Band gap and electron affinity of single layers that contain bromine

Calculated band gap and electron affinity for 6 single layers that contain bromine. Method LDA, program VASP. Relaxation was done separately, with PBE+D3(BJ).

```
crystal   band gap (eV)  electron affinity (eV)
AuBr                1.9                    3.69
CaCdBr4             3.2                    4.40
NbSe2Br2            1.0                    4.44
ZnGeBr6             1.3                    5.76
MgGeBr6             1.5                    5.82
TiBrN               0.5                    5.95
```

Range of band gap: from 0.5 eV for TiBrN to 3.2 eV for CaCdBr4. In most rows a larger electron affinity goes with a smaller band gap. Exception: MgGeBr6 has the larger electron affinity (5.82 eV vs 4.44 eV for NbSe2Br2), but its band gap is larger (1.5 eV vs 1.0 eV). CaCdBr4 and NbSe2Br2: nearly equal electron affinity (4.40 eV, 4.44 eV), clearly different band gap (3.2 eV, 1.0 eV).